## Fermi velocity and density of states near the Fermi level for a set of crystals that contain indium

The Fermi velocity and density of states near the Fermi level of 16 crystals that contain indium were computed with PBE in FLEUR. The table collects the results. The structures used here had been relaxed with PBEsol. The mean atomic mass needs no calculation. It follows from the formula.

\begin{tabular}{lrrrr}
\hline
crystal & structure & mean Fermi velocity (×10⁵ m/s) & DOS within 0.2 eV of the Fermi level (states/eV per atom) & mean atomic mass (u) \\
\hline
MnInFeCo & F-43m & 1.8 & 1.265 & 71.1 \\
Ca3In & Fm-3m & 4.1 & 0.693 & 58.8 \\
BaInAg2 & R-3m & 5.0 & 0.628 & 117.0 \\
InSb & CsCl type & 11.2 & 0.583 & 118.3 \\
InAuN2 & R-3m & 5.0 & 0.577 & 85.0 \\
GaInSbN & P4/mmm & 6.6 & 0.577 & 80.1 \\
InNiCuSn & F-43m & 7.2 & 0.500 & 88.9 \\
In2Bi & P-6m2 & 10.1 & 0.460 & 146.2 \\
InTlPt & half-Heusler & 9.1 & 0.451 & 171.4 \\
Li3In & Fm-3m & 8.6 & 0.393 & 33.9 \\
MgIn & R-3m & 12.1 & 0.379 & 69.6 \\
InCu & R-3m & 12.1 & 0.359 & 89.2 \\
InAuSn2 & P-3m1 & 9.3 & 0.353 & 137.3 \\
Li2InPb & Heusler & 11.6 & 0.336 & 84.0 \\
ZnInCdPt & P4mm & 10.3 & 0.247 & 121.9 \\
MgIn2As & Cm & 7.4 & 0.226 & 82.2 \\
\hline
\end{tabular}

There is a tendency for the density of states near the Fermi level to decrease as the Fermi velocity increases. An exception is InSb. Its Fermi velocity is higher than that of MgIn2As (11.2 ×10⁵ m/s against 7.4 ×10⁵ m/s), but its density of states near the Fermi level is higher: 0.583 states/eV per atom against 0.226 states/eV per atom.